Below are the elastic constant C33, bulk modulus and transverse speed of sound of 14 crystals that contain niobium, obtained from r2SCAN calculations in the unnamed code.

| crystal | structure | C33 (GPa) | bulk modulus (GPa) | transverse speed of sound (km/s) |
|---|---|---|---|---|
| NbSi2 | P6_222 | 469.4 | 184.0 | 5.18 |
| Ta2NbN3 | R32 | 847.5 | 350.7 | 4.43 |
| NbO2 | I4_1/a | 393.5 | 237.9 | 3.94 |
| NbGe2 | P6_222 | 399.1 | 154.9 | 3.81 |
| NbCo6Mo | P-6m2 | 524.2 | 276.8 | 3.77 |
| LaNbSi2O8 | I-4m2 | 449.6 | 187.8 | 3.73 |
| HfNbN | P4/nmm | 407.7 | 220.4 | 3.27 |
| Ta2NbSiC4 | P3m1 | 347.0 | 212.6 | 3.24 |
| NaNbO3 | R-3 | 102.4 | 87.1 | 3.20 |
| NaLiNb2O6 | R3 | 107.3 | 87.2 | 3.10 |
| NbW4 | R-3m | 452.4 | 289.1 | 2.83 |
| NbPb2 | P6_222 | 227.1 | 94.2 | 2.03 |
| TaNbGe | P3m1 | 273.2 | 162.9 | 1.86 |
| TaNb6 | I4/mmm | 257.2 | 178.5 | 1.79 |

Ordered by elastic constant C33, the crystals fall roughly into the same order of bulk modulus. One departure from this trend concerns NbSi2 and NbO2. Although the elastic constant C33 of NbSi2 is higher (469.4 GPa versus 393.5 GPa), its bulk modulus is lower (184.0 GPa versus 237.9 GPa).